### Table of mean nearest-neighbour distance and density for crystals of space group C2/m that contain oxygen

Below are calculated mean nearest-neighbour distance and density for 10 crystals of space group C2/m that contain oxygen. The values come from SevenNet-l3i5 calculations run in SevenNet 0.13.0.

| crystal | mean nearest-neighbour distance (Å) | density (g/cm³) |
|---|---|---|
| Y4PClO4 | 2.381 | 4.6 |
| Sr2MgB2O6 | 1.673 | 4.1 |
| Ca2HfRuO6 | 2.088 | 6.1 |
| Ba2LaNbO6 | 2.212 | 6.0 |
| SiGeSn2O8 | 1.889 | 6.0 |
| Mg2Zn3O5 | 2.130 | 5.4 |
| ZnSnO3 | 2.006 | 5.4 |
| Mg5ZnO6 | 2.127 | 4.0 |
| BaBiO3 | 2.303 | 7.6 |
| Ti3SnO8 | 1.976 | 4.8 |

No systematic dependence of the mean nearest-neighbour distance on the density is apparent. The mean density is 4.5 g/cm³ for the 3 crystals that contain magnesium and 5.8 g/cm³ for all others.